Crystals of space group Cm: effective electron mass and volume per atom

Here are effective electron mass and volume per atom for 10 crystals of space group Cm. None of these are measured. They were calculated with LDA in VASP 6.6.1. Mean atomic mass comes from the formula alone. No calculation is needed.

```
crystal         mean atomic mass (u)  electron mass (mₑ)  volume per atom (Å³)
AlGaInAs3                      72.72                0.04                23.867
GaAlSb2                        85.06                0.08                28.281
InAlN2                         42.45                0.18                12.530
Cs2Hg2Sb2Se3S3                103.63                0.21                28.780
In2SiGeO7                      40.21                0.31                12.138
Y2Sc4InN7                      40.75                0.32                12.007
Na4SiGeO6                      24.06                0.44                12.762
ZrSiN2O                        32.66                1.05                13.959
La3ScO6                        55.77                2.38                14.744
Sc2GaPO7                       27.51                2.46                11.710
```

As a rule, a larger volume per atom comes with a higher mean atomic mass. The rule is not strict. The tendency does not hold for Na4SiGeO6 and Y2Sc4InN7. The volume per atom is 12.762 Å³ for Na4SiGeO6 and 12.007 Å³ for Y2Sc4InN7. The mean atomic mass is 24.06 u for Na4SiGeO6 and 40.75 u for Y2Sc4InN7, so lower for Na4SiGeO6.